Elemental crystals: volume per atom and density

Calculations with PBE in VASP 6.6.1 provided the volume per atom and density of the 10 elemental crystals in the table.

| crystal | structure | volume per atom (Å³) | density (g/cm³) |
|---|---|---|---|
| Ho | fcc | 31.0 | 8.8 |
| Cu | P-3m1 | 12.0 | 8.8 |
| Sb | I-43m | 30.0 | 6.7 |
| Sb | P4_332 | 33.4 | 6.1 |
| Y | C2/c | 32.4 | 4.6 |
| N | P4_332 | 7.7 | 3.0 |
| P | P-6c2 | 21.0 | 2.4 |
| Si | I-4m2 | 22.9 | 2.0 |
| Al | I4_122 | 22.3 | 2.0 |
| Cs | Fmmm | 117.5 | 1.9 |

The density and the volume per atom show no systematic relation here. Density is obtained as the mean atomic mass over the volume per atom. For masses in u and volumes in Å³, the quotient is multiplied by 1.6605 to convert to g/cm³.